The table lists the densities of states near the Fermi level of 10 crystals of four elements, calculated with LDA in GPAW 26.7.0. Geometries were relaxed with r2SCAN before the runs reported here. Mean atomic mass is set by the formula alone and is not a calculated quantity.

| crystal | structure | mean atomic mass (u) | DOS within 0.2 eV of the Fermi level (states/eV per atom) |
|---|---|---|---|
| In2BSb2P | I-4m2 | 86 | 0.1 |
| Sr2NbBiO6 | P4/mmm | 57 | 0.1 |
| GaInAsP3 | P3m1 | 59 | 0.1 |
| Pd2Pt2Si3Ge | Pm | 95 | 0.3 |
| Co3PtSi2Ge2 | Pm | 72 | 0.4 |
| Nb2Cr2CN | P4mm | 53 | 0.4 |
| Al4CoNiRu2 | Cmmm | 53 | 0.5 |
| K2ZrRuO6 | Fm-3m | 37 | 0.5 |
| BaFe2AsP | I4mm | 71 | 0.6 |
| ScTaSnAs | Pmmn | 105 | 0.7 |

Comparing mean atomic mass with density of states near the Fermi level across the table reveals no clear pattern.